Poisson's ratio, Debye temperature and lattice parameter c for a set of crystals of space group Cc that contain nitrogen

Listed below are the Poisson's ratio, Debye temperature and lattice parameter c of 9 crystals of space group Cc that contain nitrogen, as calculated in the unnamed plane-wave code with PBEsol.

```
crystal	Poisson's ratio	elastic Debye temperature (K)	c (Å)
Ge2SnN4	0.286	480.5	6.0545
HfGe2N4	0.254	503.3	5.8487
Ge2SiN4	0.277	710.1	5.7887
ZrSiN2O	0.336	493.3	5.3455
HfSiN2O	0.334	414.3	5.3423
AlGaInN3	0.280	569.7	5.2741
TiGeN2O	0.300	437.8	5.2430
SiSnN2O	0.217	452.1	5.2152
TiSiN2O	0.320	546.7	5.0860
```

The lattice parameter c ranges from 5.0860 Å for TiSiN2O to 6.0545 Å for Ge2SnN4. No clear connection between the Debye temperature and the lattice parameter c can be discerned in these data. Replacing one element by the next member of its group, as in TiSiN2O 5.0860 Å, ZrSiN2O 5.3455 Å, HfSiN2O 5.3423 Å, does not move the lattice parameter c steadily in one direction. These results do not indicate whether all of the crystals can be made. Some of them remain purely theoretical.